This table covers 9 point defects in crystals that contain silicon. Its columns give the gap between filled and empty levels and maximum atomic spin moment. The numbers come from PBEsol calculations run in VASP.

| crystal | crystal structure | defect | gap between filled and empty levels (eV) | max. spin moment of an atom (μB) |
|---|---|---|---|---|
| HfSiO4 | I4_1/amd | Nb-doped, cell of 36 atoms | 0.76 | 0.76 |
| ZrHfSi2O8 | I-4 | Si vacancy (site 2 of 2), cell of 23 atoms | 0.36 | 0.59 |
| Si2GeSnO8 | Pm | 12.5% N | 0.33 | 0.55 |
| Si3N4 | P31c | middle pair of C dopants, cell of 28 atoms | 0.22 | 0.36 |
| Si7Ge5N16 | P1 | Sb-doped, cell of 28 atoms | 0.06 | 0.21 |
| MgZnSi2N4 | Pc | Mg vacancy, cell of 31 atoms | 0.00 | 0.27 |
| Mg2TiSiO6 | R3 | In-doped, cell of 40 atoms | 0.00 | 0.10 |
| Si2GeN4 | Pm | 12.5% C | 0.00 | 0.34 |
| MgSiN2 | Pna2_1 | Si vacancy, cell of 31 atoms | 0.00 | 0.56 |

A pattern appears when we sort by gap between filled and empty levels. As the gap between filled and empty levels becomes larger, the maximum atomic spin moment mostly becomes larger. Some crystals may break the pattern. Take Sb-doped Si7Ge5N16 and the Si vacancy in MgSiN2 as a counterexample. Their gap between filled and empty levels values are 0.06 eV and 0.00 eV. Their maximum atomic spin moment values are 0.21 μB and 0.56 μB. So Sb-doped Si7Ge5N16 has the larger gap between filled and empty levels, but its maximum atomic spin moment is smaller. Some crystals contain oxygen. There are 4 of them. On average, their gap between filled and empty levels is 0.36 eV. For the others, the average is 0.06 eV.